### Calculated net spin moment per atom and band gap of crystals that contain oxygen

We ran PBE+U calculations in SIESTA 5.4.2 on 10 crystals that contain oxygen and collected their net spin moment per atom and band gap in the table below. The atomic positions and cell shapes used here were obtained earlier with PBE.

| crystal | structure | net moment per atom (μB) | band gap (eV) |
|---|---|---|---|
| MnCO3 | R-3c | 0.0 | 3.979 |
| LiVAsO5 | Pnma | 0.1 | 1.675 |
| CaNiSi2O6 | C2/c | 0.2 | 4.487 |
| La2NiSnO6 | P2_1/c | 0.2 | 2.990 |
| SrNbCrGeO6 | F-43m | 0.3 | 1.665 |
| CoH2SeO5 | C2/c | 0.3 | 2.175 |
| Hf2FeCuO6 | R3 | 0.5 | 0.599 |
| Li2Mn3CdO8 | R-3m | 0.6 | 1.214 |
| MgCoO2 | Pmn2_1 | 0.8 | 1.115 |
| V2Mn2O7 | C2/m | 0.9 | 0.970 |

No crystal in the table has a band gap above that of CaNiSi2O6 (4.487 eV) or below that of Hf2FeCuO6 (0.599 eV). Crystals with a larger band gap tend to have a smaller net spin moment per atom, though this is a tendency and not a strict rule. Take MgCoO2 (band gap 1.115 eV, net spin moment per atom 0.8 μB) and Hf2FeCuO6 (band gap 0.599 eV, net spin moment per atom 0.5 μB). The first has the larger band gap, but its net spin moment per atom is larger, which goes against the trend.